**The minimum direct gaps of crystals that contain aluminium**

The minimum direct gaps of 19 crystals that contain aluminium are shown below. They were computed with VASP at the HSE06 level. The calculations used structures relaxed beforehand with r2SCAN. The mean atomic mass comes from the formula alone, not from the calculations.

```
crystal             minimum direct gap (eV)  mean atomic mass (u)
BaZrAl2O6 (P2_1/c)                     5.70                  37.9
NaAlO2 (P4_12_12)                      5.47                  20.5
MgHfAl2O6 (R32)                        5.45                  35.3
GaAl3N4 (P3m1)                         4.72                  25.8
GaAlN2 (P-4m2)                         4.18                  31.2
SrAl2B2S7 (R32)                        3.55                  32.3
AlAsS4 (I-4)                           3.08                  38.4
Sc3Al2InN6 (C2)                        2.90                  32.3
AlCuSeS (P-4)                          2.75                  50.4
AlIn2BN4 (I-4)                         2.64                  40.4
AlSe (Pnnm)                            2.38                  53.0
Sr2NbAlO6 (P4/mmm)                     2.25                  39.1
AlGa2InP4 (P-42m)                      2.25                  50.6
Al2BP3 (P3m1)                          2.10                  26.3
TiMnAlPt (F-43m)                       1.73                  81.2
Al4Sb3P (P-43m)                        1.60                  63.0
AlGaIn2N4 (P3m1)                       1.55                  47.8
Al2GaInS6 (P-6m2)                      1.25                  43.1
AlGa4Sb5 (I-4m2)                       0.94                  91.5
```

Most crystals with a larger minimum direct gap show a lower mean atomic mass. AlAsS4 and Al2BP3 are an exception. AlAsS4 has the larger minimum direct gap (3.08 eV against 2.10 eV). Yet its mean atomic mass is higher, at 38.4 u against 26.3 u.

BaZrAl2O6 is another exception. Its minimum direct gap of 5.70 eV is larger than that of GaAlN2 (4.18 eV), yet its mean atomic mass of 37.9 u is higher than the 31.2 u of GaAlN2. The minimum direct gap ranges from 0.94 eV for AlGa4Sb5 to 5.70 eV for BaZrAl2O6.